Minimum direct gaps for a set of crystals of space group R-3m that contain fluorine

For 6 crystals of space group R-3m that contain fluorine, the minimum direct gaps given here were calculated with LDA, using Elk. The crystal structures had been relaxed with PBEsol before these calculations. The mean atomic mass is included for comparison. It follows from the formula and was not calculated.

| crystal | minimum direct gap (eV) | mean atomic mass (u) |
|---|---|---|
| LiHF2 | 8.1 | 11.49 |
| ScOF | 4.4 | 26.65 |
| AgHF2 | 1.3 | 36.72 |
| YOF | 4.9 | 41.30 |
| LaOF | 4.2 | 57.97 |
| LuOF | 5.0 | 69.99 |

The mean atomic mass does not follow the minimum direct gap in any clear way here.